In this section I turn to 19 films with (010) faces. Their minimum direct gap and ionisation energy, as listed below, come from calculations with PBEsol that I carried out in CP2K 2026.2. I did not relax the structures with the method used for the properties but beforehand, with PBE.

\begin{tabular}{lrrrr}
\hline
crystal & crystal structure & film & minimum direct gap (eV) & ionisation energy (eV) \\
\hline
Si2GeN4(010) & P2\_1/m & 4.5 Å & 0.639 & 6.11 \\
Ga3SbAsP(010) & Cm & 6.2 Å & 0.663 & 4.95 \\
HfTi2Si3C6(010) & Cm & 9.7 Å & 0.830 & 4.40 \\
Si4GeC3(010) & Cm & 8.1 Å & 0.836 & 4.92 \\
Sc4AlInN6(010) & Cmmm & 6.7 Å & 0.910 & 3.77 \\
Sc2GeTe3Se(010) & Imm2 & 5.9 Å & 0.930 & 4.58 \\
HfSnO4(010) & Cmmm & 10.3 Å & 1.024 & 7.06 \\
MgSn2O3(010) & P2\_1/m & 6.0 Å & 1.642 & 4.57 \\
SiO2(010) & Cc & 13.2 Å & 1.671 & 6.61 \\
ZrTiN2O(010) & Cc & 5.4 Å & 1.842 & 5.86 \\
HfGeO4(010) & Cmmm & 6.7 Å & 1.855 & 7.58 \\
HfPbS3(010) & Pnma & 7.6 Å & 1.935 & 6.37 \\
Cd5Te4Se(010) & R3m & 4.6 Å & 1.977 & 5.52 \\
Ta2O5(010) & Cmmm & 13.1 Å & 1.994 & 5.66 \\
TaTlS3(010) & Pnma & 7.1 Å & 2.029 & 5.94 \\
HfTiO4(010) & Pc & 10.0 Å & 2.976 & 7.42 \\
Zr3HfO8(010) & Immm & 6.9 Å & 3.757 & 7.41 \\
MgWO4(010) & P2/c & 5.8 Å & 3.946 & 7.34 \\
SiGeO4(010) & Cc & 4.4 Å & 4.201 & 8.33 \\
\hline
\end{tabular}

Looking down the table, I see that the crystals with a larger minimum direct gap mostly show a higher ionisation energy too. Consider MgSn2O3(010) and Si2GeN4(010). The minimum direct gap is 1.642 eV for MgSn2O3(010) and 0.639 eV for Si2GeN4(010), so MgSn2O3(010) has the larger minimum direct gap. Its ionisation energy, however, is lower: 4.57 eV, as against 6.11 eV. Of the crystals in the table, SiGeO4(010) has the largest minimum direct gap, 4.201 eV, and Si2GeN4(010) the smallest, 0.639 eV. I have separated the 10 crystals that contain oxygen from the rest. Their mean minimum direct gap is 2.491 eV, against 1.194 eV for the others. Similar minimum direct gaps do not imply similar ionisation energies, as MgSn2O3(010) and SiO2(010) show: 1.642 eV and 1.671 eV in minimum direct gap, but 4.57 eV and 6.61 eV in ionisation energy.